# Crystals that contain copper and their mean nearest-neighbour distance, formation energy and density

Below are the mean nearest-neighbour distance, formation energy and density of 15 crystals that contain copper. All values come from HSE06 calculations run in the unnamed code.

\begin{tabular}{lrrr}
\hline
crystal & mean nearest-neighbour distance (Å) & formation energy (eV/atom) & density (g/cm³) \\
\hline
Cu5Au5Sn2 (P2) & 2.727 & -0.07 & 13.267 \\
Cu7Rh (Fm-3m) & 2.586 & -0.01 & 9.295 \\
Cu2AgSn (Amm2) & 2.741 & 0.02 & 9.111 \\
TlCuTe2 (I-42d) & 2.673 & -0.23 & 6.900 \\
MnAlCu2 (Heusler) & 2.604 & -0.21 & 6.382 \\
GaCuO2 (R-3m) & 1.888 & -1.43 & 6.247 \\
AlGa2Cu3O6 (C2/m) & 1.883 & -1.68 & 5.893 \\
Ti3Cu (Pm-3n) & 2.562 & 0.01 & 5.580 \\
Cu2ZnSnSe4 (I-4) & 2.460 & -0.53 & 5.543 \\
Cu2GeSe3 (Cm) & 2.369 & -0.26 & 5.486 \\
Sr2ZnCu2S2O2 (I4/mmm) & 2.321 & -1.58 & 5.392 \\
AlTlCu2SeS3 (P1) & 2.337 & -0.62 & 5.213 \\
AlCu2BSe4 (I-4) & 2.208 & -0.51 & 5.142 \\
AlGa2Cu3S6 (C2/m) & 2.222 & -0.64 & 3.965 \\
SrCu2SiS4 (I-42m) & 2.299 & -1.05 & 3.845 \\
\hline
\end{tabular}

Crystals with a larger mean nearest-neighbour distance mostly have a higher formation energy as well, though not in every case. For TlCuTe2 and Ti3Cu, things go the other way: TlCuTe2 leads in mean nearest-neighbour distance with 2.673 Å against 2.562 Å, but its formation energy is lower, at -0.23 eV/atom compared with 0.01 eV/atom.